Take 8 crystals of space group Pmm2. Their density and volume per atom were worked out with CHGNet 0.3.0 in the chgnet package, and that is what the table shows. We didn't calculate the mean atomic mass. You can read it off the chemical formula.

| crystal | mean atomic mass (u) | density (g/cm³) | volume per atom (Å³) |
|---|---|---|---|
| CrFePdPt | 102 | 12.408 | 13.70 |
| Hf11VO24 | 67 | 9.796 | 11.29 |
| NbCrN2 | 43 | 7.309 | 9.82 |
| W3MoO12 | 52 | 6.015 | 14.48 |
| Zr11VO24 | 40 | 5.696 | 11.65 |
| Ga3AlN4 | 37 | 5.314 | 11.41 |
| MgCdSeS | 62 | 3.864 | 26.62 |
| Ti11VO24 | 27 | 3.432 | 12.92 |

Of all the crystals here, the density is highest for CrFePdPt (12.408 g/cm³) and lowest for Ti11VO24 (3.432 g/cm³). The mean atomic mass and the density go the same way on the whole, in that the higher the one, the higher the other, as a rule rather than without fail.

The tendency does not hold for every pair. MgCdSeS has the higher mean atomic mass (62 u against 43 u for NbCrN2), yet its density of 3.864 g/cm³ is lower than that of NbCrN2, at 7.309 g/cm³. You might expect the heavier atoms of MgCdSeS to make it the denser of the two, but each atom there occupies 26.62 Å³, compared with 9.82 Å³ in NbCrN2, and that is why MgCdSeS comes out less dense.